# Crystals that contain zinc: minimum direct gap and density

This table holds 15 crystals that contain zinc. Each row gives the minimum direct gap and density, calculated with PBE in VASP.

| crystal | minimum direct gap (eV) | density (g/cm³) |
|---|---|---|
| ZnPb2S3 (I4/mmm) | 1.02 | 6.41 |
| Zn2GePbO6 (R3) | 0.18 | 7.36 |
| ZnCd3Se4 (P-43m) | 0.60 | 5.29 |
| ZnGa4CdO8 (C2/m) | 0.75 | 6.11 |
| CaZnCdTe3 (P3m1) | 0.85 | 4.55 |
| MgZn7S8 (P3m1) | 2.19 | 3.73 |
| Zn3CdSe4 (Amm2) | 0.81 | 5.16 |
| MgZn3Te4 (Pmm2) | 1.28 | 4.93 |
| ZnCd2TeSe2 (P3m1) | 0.48 | 5.37 |
| MgZnO2 (I4_1/amd) | 2.82 | 5.10 |
| RbZn2BBr2O3 (R32) | 3.83 | 3.29 |
| ZnCd3Te4 (P-43m) | 0.65 | 5.49 |
| V2ZnO6 (C2) | 2.51 | 3.39 |
| ZnPbTe2 (P6_3mc) | 0.94 | 5.79 |
| Mg3Zn2CdS6 (Pm) | 2.11 | 3.12 |

The density of Zn2GePbO6 is 7.36 g/cm³. This is the highest value here. The lowest value belongs to Mg3Zn2CdS6, at 3.12 g/cm³. The minimum direct gap and the density tend to move in opposite directions. A larger minimum direct gap usually goes with a lower density. An exception is ZnPb2S3 against ZnCd3Se4. Its minimum direct gap is larger (1.02 eV against 0.60 eV), yet its density is higher (6.41 g/cm³ against 5.29 g/cm³). The 3 crystals that contain lead have a mean density of 6.52 g/cm³. The others have a mean of 4.63 g/cm³.